### Formation energy and band gap for crystals of space group Immm

Here are formation energy and band gap for 15 crystals of space group Immm. The calculations used r2SCAN+rVV10 and were carried out in the unnamed code. Mean atomic masses were not calculated by the method. They are taken from the formula.

```
crystal      formation energy (eV/atom)  band gap (eV)  mean atomic mass (u)
Mg2ZnO3                         −2.5486          3.644                    27
SnSiO4                          −2.3077          3.127                    35
Mg2NiO3                         −2.4269          3.022                    26
Si3GeSn4O16                     −2.2057          2.702                    37
SiGeSn2O8                       −2.1025          2.387                    39
Sc4InN5                         −1.7971          0.982                    36
Sc4GaN5                         −1.8348          0.789                    32
Sc4AlN5                         −2.0457          0.596                    28
YSc4N5                          −2.1827          0.332                    34
Ta6VC7                          −0.7163          0.000                    87
Ir3RuO8                         −1.0545          0.000                    67
HfTa6C7                         −0.8215          0.000                    96
VNi2                            −0.2291          0.000                    56
Ir3WO8                          −1.2930          0.000                    74
HfNb3O8                         −3.0357          0.000                    49
```

The formation energy ranges from −3.0357 eV/atom for HfNb3O8 to −0.2291 eV/atom for VNi2. A higher formation energy tends to go with a higher mean atomic mass. Sc4AlN5 and HfNb3O8 run against this tendency. The formation energy of Sc4AlN5 is higher, at −2.0457 eV/atom against −3.0357 eV/atom. Yet its mean atomic mass is lower, at 28 u against 49 u. Sc4GaN5 and Si3GeSn4O16 likewise break the pattern. The formation energy is higher for Sc4GaN5 (−1.8348 eV/atom) than for Si3GeSn4O16 (−2.2057 eV/atom). The mean atomic mass of Sc4GaN5 (32 u) is still lower than that of Si3GeSn4O16 (37 u). In Sc4AlN5 −2.0457 eV/atom, Sc4GaN5 −1.8348 eV/atom, Sc4InN5 −1.7971 eV/atom, one element goes down its group of the periodic table. The formation energy increases steadily along the series. The 8 crystals that contain oxygen have a mean formation energy of −2.1218 eV/atom. The others have a mean of −1.3753 eV/atom.